### Computed minimum optical phonon frequency and mean nearest-neighbour distance across crystals that contain cadmium

Calculated values of minimum optical phonon frequency and mean nearest-neighbour distance are given for 9 crystals that contain cadmium. The calculations used PET-OMat-S+D3(BJ) in UPET 0.3.1.

```
crystal      structure  min. optical phonon at Γ (cm⁻¹)  mean nearest-neighbour distance (Å)
CaCdCl4           C2/m                             51.0                               2.6771
Na2CdSe2          Ibam                             49.9                               2.7467
Zn3CdCl8          R-3m                             49.6                               2.4942
MnCdS2              Cm                             43.2                               2.4254
Zn3CdSe2S2        P3m1                             35.6                               2.4111
Cd2TeSe            R3m                             24.4                               2.6956
Cd4Te2SeS          R3m                             21.2                               2.6694
MgZn2Cd2Te5        R3m                             20.0                               2.7085
Cd3TeSeS          P3m1                             19.4                               2.6418
```

The minimum optical phonon frequency does not follow the mean nearest-neighbour distance in any clear way here. Values of minimum optical phonon frequency range from 19.4 cm⁻¹ for Cd3TeSeS to 51.0 cm⁻¹ for CaCdCl4. Compare CaCdCl4 and Cd4Te2SeS: close in mean nearest-neighbour distance (2.6771 Å, 2.6694 Å), they are well apart in minimum optical phonon frequency (51.0 cm⁻¹, 21.2 cm⁻¹). Splitting the table, the 4 crystals that contain tellurium give a mean minimum optical phonon frequency of 21.2 cm⁻¹, and the rest give 45.9 cm⁻¹.